We calculated electron affinity and minimum direct gap for 13 films that contain phosphorus. The method was PBE and the program was GPAW 26.7.0. The results are collected in the table below. A different method, PBEsol, was used to relax the structures first.

```
crystal	crystal structure	film	electron affinity (eV)	minimum direct gap (eV)
GaP(110)	zinc blende	5.8 Å	4.9	0.81
Al2GaInP4(010)	Cm	9.8 Å	4.5	1.33
GaInP2(100)	Pmn2_1	6.0 Å	4.4	1.51
Al2AsP(11-20)	R3m	7.9 Å	4.3	1.57
GaPO4(110)	C222_1	9.9 Å	3.9	4.00
In4SbAsP2(010)	Cm	10.7 Å	3.9	0.88
GaIn2P3(100)	I-4m2	8.1 Å	3.9	1.43
Al2PN(11-20)	P3m1	8.6 Å	3.9	1.12
AlP(10-10)	wurtzite	16.7 Å	3.9	1.92
AlInP2(11-20)	P3m1	8.0 Å	3.7	1.96
Mg3P2(11-20)	P-3m1	10.3 Å	3.5	0.87
Ga5As3P2(100)	Imm2	3.9 Å	3.5	1.74
BaLiGaP2(100)	I-4m2	4.0 Å	2.6	0.96
```

Put the electron affinity column next to the minimum direct gap column and no pattern appears. In this set there is no clear link between them.